### Volume per atom, elastic constant C33 and minimum optical phonon frequency for a set of crystals of four elements

The entries in the table are the volume per atom, elastic constant C33 and minimum optical phonon frequency of 9 crystals of four elements, computed with SevenNet-l3i5+D3(BJ) in SevenNet 0.13.0.

| crystal | volume per atom (Å³) | C33 (GPa) | min. optical phonon at Γ (cm⁻¹) |
|---|---|---|---|
| K2CdCl2F2 (P4/mmm) | 25.49 | 23 | 55.58 |
| MgZn2Cd3Te6 (P3m1) | 32.34 | 76 | 17.28 |
| Zn4SiSnO8 (I-4) | 12.63 | 144 | 77.03 |
| Cd2GeSnO6 (R3) | 11.63 | 184 | 68.82 |
| AlCuNCl (P3m1) | 13.67 | 223 | 77.66 |
| La2ScAlO6 (P4/mmm) | 12.06 | 281 | −101.27 |
| ScAlB2N4 (P-42m) | 8.81 | 369 | 211.56 |
| GaInB2N4 (P-42m) | 9.20 | 390 | 165.02 |
| SiGeSn2O8 (I-4m2) | 11.26 | 407 | 112.81 |

The highest elastic constant C33 in the table belongs to SiGeSn2O8 (407 GPa), the lowest to K2CdCl2F2 (23 GPa). As a rule, though not always, a crystal with a larger volume per atom has a lower elastic constant C33. The trend does not hold for SiGeSn2O8 and ScAlB2N4. With 11.26 Å³, SiGeSn2O8 has the larger volume per atom (against 8.81 Å³ for ScAlB2N4), but its elastic constant C33 is higher: 407 GPa against 369 GPa. Taking the 3 crystals that contain cadmium as one group and the rest as another, the mean elastic constant C33 comes to 94 GPa and 302 GPa. The phonon frequencies are collected in the table. Following common practice, an imaginary frequency is written with a negative sign, and its presence means that this form of the structure is not stable.